# Crystals that contain cadmium: minimum direct gap and effective electron mass

Below are the calculated minimum direct gap and effective electron mass of 9 crystals that contain cadmium. The calculations used PBE as implemented in GPAW. The crystal structures used here had been relaxed beforehand with PBEsol. The mean atomic mass depends only on the formula of a crystal and is therefore not part of the calculated results.

| crystal | structure | mean atomic mass (u) | minimum direct gap (eV) | electron mass (mₑ) |
|---|---|---|---|---|
| Cs2CdSnBr5Cl | Amm2 | 93.19 | 1.58 | 0.29 |
| AlCd2AgS4 | Pmn2_1 | 60.99 | 1.50 | 0.18 |
| Cd2Sb2O7 | Fd-3m | 52.76 | 0.76 | 0.19 |
| ZnCdW2O8 | P2 | 56.12 | 2.97 | 1.94 |
| ZnIn4CdO8 | F-43m | 54.65 | 1.21 | 0.18 |
| ZnCdGeO4 | Imma | 44.92 | 0.85 | 0.20 |
| Zn6Cd2TeSeS6 | Pm | 63.50 | 0.66 | 0.14 |
| Nb2Cd2O7 | Fd-3m | 47.51 | 2.46 | 0.33 |
| MgZn2CdO4 | P3m1 | 41.43 | 0.48 | 0.17 |

The largest minimum direct gap in the table belongs to ZnCdW2O8 (2.97 eV), the smallest to MgZn2CdO4 (0.48 eV). In most pairs of crystals, the one with the larger minimum direct gap also has the larger effective electron mass. A departure from this pattern is seen for AlCd2AgS4 and ZnCdGeO4. Their minimum direct gaps are 1.50 eV and 0.85 eV, so AlCd2AgS4 has the larger minimum direct gap, but the effective electron masses are 0.18 mₑ and 0.20 mₑ, so the effective electron mass of AlCd2AgS4 is smaller.